Calculations with LDA in VASP gave the surface energy and band gap of 6 films that contain sulfur. The table below shows the results.

| crystal | crystal structure | film | surface energy (J/m²) | band gap (eV) |
|---|---|---|---|---|
| PdS2(010) | Pbca | 5.6 Å | 0.61 | 0.6 |
| Pb3TeSeS(11-20) | P3m1 | 6.4 Å | 0.57 | 0.4 |
| Mn3SeS2(010) | Immm | 7.3 Å | 0.57 | 0.0 |
| Zn2SeS(11-20) | P3m1 | 5.8 Å | 0.57 | 2.4 |
| Zn4SeS3(11-20) | P3m1 | 7.6 Å | 0.54 | 2.5 |
| ZnS(11-20) | R3m | 3.7 Å | 0.53 | 3.0 |

The surface energy ranges from 0.53 J/m² for ZnS(11-20) to 0.61 J/m² for PdS2(010). Crystals with a higher surface energy mostly have a smaller band gap. The tendency does not hold for PdS2(010) and Mn3SeS2(010). The surface energy of PdS2(010) is higher: 0.61 J/m² against 0.57 J/m². But its band gap is larger: 0.6 eV against 0.0 eV. The 3 crystals that contain zinc have a mean surface energy of 0.55 J/m². The others have a mean of 0.58 J/m².